**Crystals that contain sulfur: calculated minimum optical phonon frequency, band gap, mean nearest-neighbour distance and maximum zone-centre phonon frequency without LO shift**

In this example we computed the minimum optical phonon frequency, band gap, mean nearest-neighbour distance and maximum zone-centre phonon frequency without LO shift of 11 crystals that contain sulfur. Every calculation used WC and was run in SIESTA 5.4.2.

| crystal | structure | min. optical phonon at Γ (cm⁻¹) | band gap (eV) | mean nearest-neighbour distance (Å) | max. phonon at Γ, no LO shift (cm⁻¹) |
|---|---|---|---|---|---|
| PtS | P4_2/mmc | 105 | 0.2 | 2.32 | 483 |
| Bi2SO2 | I4/mmm | 62 | 0.7 | 2.50 | 468 |
| GaCuS2 | P3m1 | 59 | 0.0 | 2.29 | 391 |
| Cu2ZnSnS4 | I-4 | 77 | 0.2 | 2.31 | 340 |
| CdCuS2 | C2/m | 60 | 0.0 | 2.38 | 319 |
| Zn4TeSe2S | Pmm2 | 45 | 0.9 | 2.42 | 307 |
| Cd2PbS3 | Cmmm | −108 | 0.0 | 2.63 | 303 |
| SrCd2S3 | Cmmm | −81 | 0.0 | 2.62 | 301 |
| HgPbS2 | P3m1 | 12 | 0.8 | 2.61 | 291 |
| YTlS2 | R-3m | 58 | 1.4 | 2.84 | 271 |
| Sn2SeS | P3m1 | 47 | 0.0 | 2.82 | 213 |

Looking down the mean nearest-neighbour distance column, we found the largest value for YTlS2 (2.84 Å) and the smallest for GaCuS2 (2.29 Å). As a rule, a higher maximum zone-centre phonon frequency without LO shift went along with a smaller mean nearest-neighbour distance in this table. The rule was a tendency, and it had exceptions. The trend breaks for PtS and GaCuS2. Although the maximum zone-centre phonon frequency without LO shift of PtS is higher (483 cm⁻¹, compared with 391 cm⁻¹ for GaCuS2), the mean nearest-neighbour distance of PtS is larger (2.32 Å, compared with 2.29 Å).

It is common for WC to give band gaps smaller than those found by measurement. Some frequencies in the table came out negative. By convention, these represented imaginary frequencies, which meant the structure could not remain stable as it was.